## Calculated ionisation energy and band gap of films with (100) faces

We begin with a table of 13 films with (100) faces and their ionisation energy and band gap. The values come from calculations with PBEsol, carried out in VASP 6.6.1.

<table>
<tr><th>crystal</th><th>crystal structure</th><th>film</th><th>ionisation energy (eV)</th><th>band gap (eV)</th></tr>
<tr><td>GaPO4(100)</td><td>I-4</td><td>4.9 Å</td><td>8.23</td><td>3.0</td></tr>
<tr><td>LiZnPS4(100)</td><td>I-4</td><td>14.3 Å</td><td>6.26</td><td>2.5</td></tr>
<tr><td>SiO2(100)</td><td>P4_12_12</td><td>10.1 Å</td><td>7.05</td><td>2.3</td></tr>
<tr><td>GaInAs2(100)</td><td>Pmn2_1</td><td>4.1 Å</td><td>5.41</td><td>1.7</td></tr>
<tr><td>Al3Ga2As4P(100)</td><td>I-4m2</td><td>4.0 Å</td><td>5.49</td><td>1.7</td></tr>
<tr><td>SiGe4(100)</td><td>C2/m</td><td>5.7 Å, H-capped</td><td>4.92</td><td>1.5</td></tr>
<tr><td>GaInP2(100)</td><td>Pmn2_1</td><td>10.0 Å</td><td>5.25</td><td>1.0</td></tr>
<tr><td>Ag2Se(100)</td><td>P2_12_12_1</td><td>6.7 Å</td><td>5.17</td><td>0.5</td></tr>
<tr><td>BaCa2As2(100)</td><td>Cmc2_1</td><td>9.3 Å</td><td>3.09</td><td>0.5</td></tr>
<tr><td>AlFeF5(100)</td><td>Immm</td><td>3.6 Å</td><td>5.39</td><td>0.4</td></tr>
<tr><td>TaCrO4(100)</td><td>Pmn2_1</td><td>6.1 Å</td><td>5.20</td><td>0.4</td></tr>
<tr><td>Cu2IN(100)</td><td>C2</td><td>4.7 Å</td><td>5.38</td><td>0.4</td></tr>
<tr><td>CeFeSi(100)</td><td>P4/nmm</td><td>4.0 Å</td><td>3.27</td><td>0.2</td></tr>
</table>

Among the crystals in the table, GaPO4(100) has the largest band gap (3.0 eV), and CeFeSi(100) has the smallest band gap (0.2 eV). There is a tendency in the table for the ionisation energy to be higher where the band gap is larger. The tendency is not without exceptions. Compare SiGe4(100) with AlFeF5(100): the band gap of SiGe4(100), 1.5 eV, is larger than the 0.4 eV of AlFeF5(100), and yet the ionisation energy of SiGe4(100), 4.92 eV, is lower than that of AlFeF5(100), 5.39 eV. The mean band gap is 2.0 eV for the 4 crystals that contain phosphorus, and 0.9 eV for those that do not.